This screening covers 12 films with (11-20) faces that contain tin. For each crystal, the ionisation energy, electron affinity and minimum direct gap were computed at the PBE level using SIESTA. The geometries used here come from an earlier relaxation with PBEsol.

| crystal | crystal structure | film | ionisation energy (eV) | electron affinity (eV) | minimum direct gap (eV) |
|---|---|---|---|---|---|
| Si2Ge3Sn(11-20) | P3m1 | 6.1 Å, H-capped | 4.63 | 3.039 | 1.59 |
| Si2GeSn(11-20) | R3m | 6.1 Å, H-capped | 4.68 | 3.199 | 1.49 |
| SiGeSn(11-20) | P3m1 | 6.2 Å, H-capped | 4.66 | 3.202 | 1.56 |
| Si3GeSnC3(11-20) | R3m | 6.7 Å | 4.43 | 4.203 | 0.45 |
| SrMoSnO6(11-20) | P312 | 10.7 Å | 6.72 | 5.226 | 1.50 |
| GeSn(11-20) | P3m1 | 4.3 Å, H-capped | 4.89 | 3.211 | 1.98 |
| SnGeSiC(11-20) | R3m | 3.7 Å | 4.78 | 3.940 | 0.97 |
| Si2Sn(11-20) | P3m1 | 6.2 Å, H-capped | 4.73 | 3.220 | 1.51 |
| SiGe2Sn(11-20) | R3m | 6.2 Å, H-capped | 4.61 | 3.178 | 1.57 |
| GeSn2C(11-20) | R3m | 5.8 Å | 4.21 | 4.012 | 0.42 |
| CdSnO3(11-20) | R-3 | 11.0 Å | 6.75 | 5.646 | 1.10 |
| Ge2Sn3C(11-20) | P3m1 | 4.1 Å | 4.39 | 3.972 | 0.65 |

Of all crystals listed, CdSnO3(11-20) has the largest electron affinity (5.646 eV). Si2Ge3Sn(11-20) has the smallest electron affinity (3.039 eV). There is an inverse tendency between minimum direct gap and electron affinity. Crystals with a larger minimum direct gap mostly show a smaller electron affinity. Compare SrMoSnO6(11-20) with SnGeSiC(11-20). The minimum direct gap is 1.50 eV for SrMoSnO6(11-20) and 0.97 eV for SnGeSiC(11-20). The electron affinity, however, is 5.226 eV for SrMoSnO6(11-20) and 3.940 eV for SnGeSiC(11-20), so that of SrMoSnO6(11-20) is larger. Si2GeSn(11-20) and SrMoSnO6(11-20) have nearly the same minimum direct gap, at 1.49 eV and 1.50 eV. Their electron affinities differ clearly, at 3.199 eV and 5.226 eV. 9 crystals in the table contain germanium. Their mean electron affinity is 3.551 eV. The remaining crystals average 4.697 eV.